Below, 10 crystals that contain tellurium are listed together with their volume per atom and density of states near the Fermi level. All values were obtained from calculations with PBE in GPAW 26.7.0.

```
crystal       structure  volume per atom (Å³)  DOS within 0.2 eV of the Fermi level (states/eV per atom)
Zn3TeO2            Imm2                16.566                                                       0.10
Cd2TeSe            R-3m                25.956                                                       0.32
Sn2Te2SeS            Pm                30.892                                                       0.35
InTe          NiAs type                31.117                                                       0.36
GaTe          rock salt                25.679                                                       0.42
CuGe3Te4           Cmmm                25.014                                                       0.44
Pd2Pt2Te2SeS       P3m1                20.175                                                       0.51
PdPtTe2           P-3m1                22.119                                                       0.53
Pd2TeSe           P-6m2                20.396                                                       0.55
Ga2PbTe4          I-4m2                31.517                                                       0.64
```

No clear relation between the density of states near the Fermi level and the volume per atom is apparent in this table. The mean density of states near the Fermi level is 0.53 states/eV per atom among the 3 crystals that contain palladium and 0.38 states/eV per atom among the others. The highest density of states near the Fermi level in the table is found for Ga2PbTe4 (0.64 states/eV per atom), the lowest for Zn3TeO2 (0.10 states/eV per atom). Volumes calculated with PBE are usually slightly larger than measured ones, and densities are accordingly slightly too low.